Crystals of space group C2/m that contain cobalt: computed maximum atomic spin moment and formation energy

We calculated the maximum atomic spin moment and formation energy of 9 crystals of space group C2/m that contain cobalt. The method was PBE, and the program was GPAW 26.7.0. The results are in the table. The mean atomic mass in the table followed directly from each formula.

| crystal | max. spin moment of an atom (μB) | mean atomic mass (u) | formation energy (eV/atom) |
|---|---|---|---|
| Co2Cu4Ag | 1.67 | 68.6 | 0.1871 |
| Co3Ru | 1.45 | 69.5 | 0.1497 |
| Co3NiCu2 | 1.69 | 60.4 | 0.1291 |
| Fe3Co | 1.55 | 56.6 | 0.1291 |
| MnCo3 | 1.68 | 57.9 | 0.0940 |
| Co2Pd | 1.86 | 74.8 | 0.0814 |
| Co3Pd | 1.83 | 70.8 | 0.0742 |
| Fe7Co | 2.45 | 56.2 | −0.0122 |
| Fe6Co | 2.48 | 56.3 | −0.0142 |

Formation energy and maximum atomic spin moment tended to move in opposite directions. A higher formation energy usually came with a smaller maximum atomic spin moment. An exception appeared with Co2Cu4Ag. Its formation energy of 0.1871 eV/atom exceeded the 0.1497 eV/atom of Co3Ru. Its maximum atomic spin moment of 1.67 μB was nonetheless larger than that of Co3Ru, which was 1.45 μB. Fe6Co had the largest maximum atomic spin moment in the table, 2.48 μB. Co3Ru had the smallest, 1.45 μB. Among the crystals that contain iron, 3 in all, the maximum atomic spin moment averaged 2.16 μB. The remaining crystals averaged 1.70 μB.